## Elastic constant C33 and elastic constant C44 of crystals of three elements

We used SIESTA 5.4.2 with PBE+D3 to calculate the elastic constant C33 and elastic constant C44 of 9 crystals of three elements. The table shows what came out.

| crystal | structure | C33 (GPa) | C44 (GPa) |
|---|---|---|---|
| Mg2PBr | R3m | 35.05 | 6.19 |
| GaInSe2 | R3m | 36.37 | 9.93 |
| GaInS2 | R3m | 36.75 | 11.31 |
| LiGaTe2 | I-42d | 48.43 | 22.59 |
| CsKF2 | P4/mmm | 54.37 | 8.15 |
| Al2AsP | R3m | 151.88 | 38.17 |
| AlIn2N3 | I-4m2 | 186.75 | 86.86 |
| Zn3CdO4 | P3m1 | 197.32 | 24.97 |
| MgGeN2 | R3m | 282.10 | 44.24 |

Crystals with a higher elastic constant C33 mostly also have a higher elastic constant C44. This does not hold for CsKF2 and GaInS2, though: the elastic constant C33 of CsKF2 is higher (54.37 GPa compared with 36.75 GPa), yet its elastic constant C44 is lower than that of GaInS2 (8.15 GPa compared with 11.31 GPa). The highest elastic constant C44 we found belongs to AlIn2N3, at 86.86 GPa. The lowest belongs to Mg2PBr, at 6.19 GPa.